### Calculated ionisation energy, band gap and electron affinity of films with (100) faces

This table gives ionisation energy, band gap and electron affinity for 7 films with (100) faces. The values are not measured. They were calculated with PBE0@PBE, using GPAW 26.7.0. The crystal structures were relaxed beforehand with a different method, r2SCAN.

| crystal | crystal structure | film | ionisation energy (eV) | band gap (eV) | electron affinity (eV) |
|---|---|---|---|---|---|
| KHF2(100) | I4/mcm | 14.0 Å | 10.5 | 9.8 | 0.7 |
| BaZrO3(100) | I4/mcm | 11.9 Å | 7.4 | 6.1 | 1.4 |
| SrBrF(100) | P4/nmm | 6.3 Å | 6.7 | 5.5 | 1.2 |
| SiO2(100) | C222_1 | 13.0 Å | 8.6 | 4.7 | 3.8 |
| GeO2(100) | rutile | 11.1 Å | 10.1 | 4.7 | 5.5 |
| ZnCdTe2(100) | Pmn2_1 | 4.5 Å | 6.5 | 3.9 | 2.6 |
| Mg5Te3Se2(100) | C2/m | 9.2 Å | 6.1 | 3.0 | 3.1 |

In general, the band gap is larger where the ionisation energy is higher, although there are exceptions. Compare GeO2(100) and BaZrO3(100). GeO2(100) has the higher ionisation energy, 10.1 eV against 7.4 eV. Its band gap, however, is smaller: 4.7 eV against 6.1 eV.